### Crystals that contain iridium: calculated longitudinal speed of sound, shear modulus and minimum optical phonon frequency

The table below lists the longitudinal speed of sound, shear modulus and minimum optical phonon frequency of 7 crystals that contain iridium. I calculated all values with MACE-MPA-0 in MACE.

| crystal | structure | longitudinal speed of sound (km/s) | shear modulus (GPa) | min. optical phonon at Γ (cm⁻¹) |
|---|---|---|---|---|
| Fe2NiIr | P3m1 | 4.783 | 61 | 31.9 |
| VIrRuGe | P4mm | 5.084 | 68 | 49.0 |
| PtIrSi2 | Pmn2_1 | 5.175 | 89 | 52.8 |
| NiIr3Si8 | Pmmm | 5.337 | 35 | 61.2 |
| Al6Cu5Ir | Pmmm | 5.128 | 35 | 69.8 |
| NbIrRu2O8 | Imm2 | 6.521 | 62 | 83.2 |
| FeIr7 | Fm-3m | 5.681 | 214 | 88.6 |

As a tendency, the longitudinal speed of sound and the minimum optical phonon frequency rise together in this table. Compare PtIrSi2 with Al6Cu5Ir. Although PtIrSi2 has the higher longitudinal speed of sound, 5.175 km/s against 5.128 km/s, its minimum optical phonon frequency of 52.8 cm⁻¹ is lower than that of Al6Cu5Ir, 69.8 cm⁻¹. The highest longitudinal speed of sound in the table belongs to NbIrRu2O8, at 6.521 km/s, and the lowest to Fe2NiIr, at 4.783 km/s.